### Crystals of space group R-3m that contain tellurium: density and elastic constant C11

Below are density and elastic constant C11 of 11 crystals of space group R-3m that contain tellurium. We calculated them with SevenNet at the SevenNet-0 level.

| crystal | density (g/cm³) | C11 (GPa) |
|---|---|---|
| Sn2TeSe | 6.104 | 60 |
| Pb2TeSe | 7.870 | 66 |
| In2TeO | 7.219 | 28 |
| YbPbTe2 | 7.800 | 57 |
| EuPbTe2 | 7.152 | 59 |
| Pb2TeO | 8.928 | 57 |
| ZnGeTe2 | 6.374 | 73 |
| KBiTe2 | 5.485 | 41 |
| ScAuTe2 | 6.203 | 41 |
| Eu2TeSe | 6.555 | 58 |
| LiBiTe2 | 6.565 | 55 |

The highest density in the table belongs to Pb2TeO, at 8.928 g/cm³. The lowest belongs to KBiTe2, at 5.485 g/cm³. The elastic constant C11 does not follow the density in any obvious way. Compare Sn2TeSe and ScAuTe2. The density is almost equal (6.104 g/cm³ and 6.203 g/cm³). The elastic constant C11 is clearly different (60 GPa and 41 GPa).